Crystals of three elements: calculated density, Debye temperature and longitudinal speed of sound

Here you find 12 crystals of three elements with their density, Debye temperature and longitudinal speed of sound, each calculated with MACE-MPA-0 in MACE 0.3.16.

```
crystal          structure  density (g/cm³)  elastic Debye temperature (K)  longitudinal speed of sound (km/s)
RbBiSe2               R-3m             5.68                         180.41                                 3.1
Ba3FeN3             P6_3/m             5.22                         244.98                                 3.8
CdPbO3    cubic perovskite             8.27                         263.08                                 4.1
GaInAs2                 Cm             5.18                         241.15                                 4.1
In4As3P              I-42m             5.15                         229.76                                 4.1
GdCo3Ni2              Cmmm             9.01                         367.51                                 5.2
AlRhIr                P3m1            12.64                         381.46                                 5.3
Ca2Zn3O5               R3m             4.04                         301.20                                 5.4
Ni3IrSi8            P4/mmm             5.87                         389.87                                 6.3
HfNbO4                R-3m             8.62                         501.41                                 6.8
AlGaO3    cubic perovskite             4.70                         600.25                                 7.3
Ti3Mo2N5            I4/mmm             6.90                         585.60                                 7.8
```

Sort the table by Debye temperature, and the longitudinal speed of sound mostly increases along with it. Ba3FeN3 and In4As3P go against the tendency. The Debye temperature of Ba3FeN3 is higher (244.98 K, compared with 229.76 K), and still its longitudinal speed of sound is lower: 3.8 km/s compared with 4.1 km/s.